This table gathers calculated defect formation energy and density of states near the Fermi level for 9 point defects in crystals that contain indium. The calculations were done in VASP with PBEsol.

| crystal | crystal structure | defect | defect formation energy (eV) | DOS within 0.4 eV of the Fermi level (states/eV per atom) |
|---|---|---|---|---|
| Sc3In | Cu3Au type | In vacancy, cell of 31 atoms | 2.551 | 1.573 |
| GaInPt | half-Heusler | Pt vacancy, cell of 23 atoms | 1.677 | 0.442 |
| In4AuPt | R-3m | Au vacancy, cell of 23 atoms | 1.339 | 0.407 |
| In4Te3 | R-3m | In-on-Te antisite (site 2 of 2), cell of 28 atoms | 1.317 | 0.406 |
| ZrHf6InN8 | Fm-3m | Zr-on-Hf antisite, cell of 32 atoms | −0.030 | 0.302 |
| In4CN3 | Pm-3m | N-on-C antisite, cell of 32 atoms | −2.706 | 0.287 |
| In2BP2N | P3m1 | In-on-P antisite (4-fold site), cell of 24 atoms | 1.062 | 0.164 |
| AlIn3PN3 | P3m1 | P vacancy, cell of 31 atoms | −0.397 | 0.154 |
| Ga2InSb2As | P3m1 | Sb-on-As antisite, cell of 24 atoms | 0.073 | 0.085 |

Crystals with a higher density of states near the Fermi level mostly have a higher defect formation energy as well. The N-on-C antisite in In4CN3 and the Sb-on-As antisite in Ga2InSb2As go against this. Although the N-on-C antisite in In4CN3 has the higher density of states near the Fermi level of the two, 0.287 states/eV per atom against 0.085 states/eV per atom, its defect formation energy is lower, −2.706 eV against 0.073 eV.

Of the crystals in the table, the In vacancy in Sc3In has the highest defect formation energy, at 2.551 eV, and the N-on-C antisite in In4CN3 has the lowest defect formation energy, at −2.706 eV. Among the crystals that contain nitrogen, 4 in all, the mean defect formation energy is −0.518 eV, while the remaining crystals average 1.391 eV. We treat the defects as neutral and take their energies relative to the pure elements, with which the atoms are exchanged.